## Crystals of space group Amm2: calculated minimum direct gap, volume per atom and effective hole mass

Calculations with LDA in CP2K 2026.2 yielded the minimum direct gap, volume per atom and effective hole mass of 9 crystals of space group Amm2, which are listed below.

| crystal | minimum direct gap (eV) | volume per atom (Å³) | hole mass (mₑ) |
|---|---|---|---|
| KYSn2O6 | 2.328 | 12.7 | 1.6 |
| In4SiSnO10 | 1.567 | 13.0 | 2.8 |
| SnPbO3 | 2.265 | 13.3 | 1.0 |
| AlGa3P4 | 1.489 | 19.8 | 0.2 |
| Si7Ge | 0.592 | 19.8 | 0.2 |
| GaIn3P4 | 0.481 | 23.6 | 0.1 |
| La2I3F3 | 2.447 | 27.8 | 0.9 |
| Zn3HgTe4 | 0.661 | 28.9 | 0.1 |
| In2IBr | 0.865 | 31.5 | 0.2 |

The volume per atom tends to be smaller where the effective hole mass is larger, although the trend is not strict. Not all crystals follow this pattern. The effective hole mass is larger for In2IBr (0.2 mₑ) than for GaIn3P4 (0.1 mₑ), whereas the volume per atom of In2IBr (31.5 Å³) is larger than that of GaIn3P4 (23.6 Å³). Of all entries, In2IBr shows the largest volume per atom, 31.5 Å³, and KYSn2O6 the smallest, 12.7 Å³.